Summary of net spin moment per atom and maximum atomic orbital moment for crystals that contain manganese

Calculations with PBEsol+SOC in VASP gave the net spin moment per atom and maximum atomic orbital moment listed here for 14 crystals that contain manganese. Before these calculations, the crystal structures were relaxed with PBEsol.

| crystal | structure | net moment per atom (μB) | max. orbital moment of an atom (μB) |
|---|---|---|---|
| MnAlGe | P4/nmm | 0.6 | 0.020 |
| SrMnTeO6 | P312 | 0.3 | 0.023 |
| SrMnNiAs2 | I-4m2 | 0.6 | 0.012 |
| CaLa2MnO6 | R-3 | 0.3 | 0.023 |
| MnNiF6 | R-3 | 0.6 | 0.158 |
| MnFe | CsCl type | 1.5 | 0.032 |
| MnGaInTe4 | I-4 | 0.7 | 0.038 |
| MnInPd2 | Heusler | 1.0 | 0.012 |
| Mn3ZnGe2 | P6/mmm | 0.8 | 0.008 |
| MnFeB | P4/mbm | 0.5 | 0.024 |
| MnCo2Pb | Heusler | 1.3 | 0.043 |
| RbMnSb | P4/nmm | 1.4 | 0.052 |
| TiMnF6 | R-3 | 0.6 | 0.001 |
| Mn3Pt | P-4m2 | 0.0 | 0.051 |

The values showed no evident connection between maximum atomic orbital moment and net spin moment per atom. MnNiF6 had the largest maximum atomic orbital moment, 0.158 μB, and TiMnF6 the smallest, 0.001 μB. The maximum atomic orbital moment of RbMnSb (0.052 μB) was close to that of Mn3Pt (0.051 μB), yet their net spin moment per atom differed clearly, 1.4 μB against 0.0 μB.